The following table collects ionisation energy, electron affinity and minimum direct gap for 9 films that contain germanium. These are calculated values, obtained with HSE06@PBE using GPAW 26.7.0. The crystal structures were relaxed beforehand with LDA, a different method from the one used for these values.

| crystal | crystal structure | film | ionisation energy (eV) | electron affinity (eV) | minimum direct gap (eV) |
|---|---|---|---|---|---|
| GeO2(0001) | P3_221 | 11.3 Å | 9.59 | 4.66 | 5.0 |
| SiGeN2O(100) | P2_1 | 14.3 Å | 7.73 | 3.02 | 4.8 |
| MgGeO3(11-20) | R-3 | 4.9 Å | 8.16 | 3.68 | 4.6 |
| Cs2GeCl6(111) | Fm-3m | 11.4 Å | 7.51 | 3.93 | 3.6 |
| ZnGeN2(100) | Pna2_1 | 5.4 Å | 6.57 | 3.74 | 2.9 |
| SiGe(001) | Pmma | 5.5 Å, H-capped | 5.64 | 3.02 | 2.6 |
| Ge3N4(0001) | P6_3/m | 7.7 Å | 6.77 | 4.74 | 2.0 |
| SiGeSnN4(010) | P2_1/m | 4.7 Å | 6.52 | 5.46 | 1.1 |
| Si2Ge3Sn(010) | Imm2 | 18.0 Å, H-capped | 4.43 | 3.37 | 1.1 |

In this table the electron affinity and the minimum direct gap show no clear relation to each other. MgGeO3(11-20) and ZnGeN2(100) have nearly the same electron affinity (3.68 eV and 3.74 eV), but clearly different minimum direct gaps: 4.6 eV and 2.9 eV.